# Table: shear modulus, bulk modulus and lattice parameter a of crystals with the fcc structure

For 8 crystals with the fcc structure, we calculated the shear modulus, bulk modulus and lattice parameter a with revTPSS, using VASP. The results are collected in the following table.

| crystal | shear modulus (GPa) | bulk modulus (GPa) | a (Å) |
|---|---|---|---|
| Ti | 42.69 | 117 | 4.08 |
| Y | 24.46 | 40 | 5.02 |
| Ni | 114.57 | 243 | 3.46 |
| Au | 29.92 | 176 | 4.09 |
| La | 16.23 | 27 | 5.17 |
| Rh | 179.08 | 299 | 3.80 |
| Ir | 249.98 | 392 | 3.83 |
| Cu | 66.78 | 178 | 3.55 |

Crystals with a higher shear modulus mostly have a higher bulk modulus as well. This does not hold for Ti and Au. The shear modulus of Ti is higher (42.69 GPa against 29.92 GPa), but its bulk modulus of 117 GPa is lower than the 176 GPa of Au. Looking at the bulk modulus column, the values range from 27 GPa for La up to 392 GPa for Ir.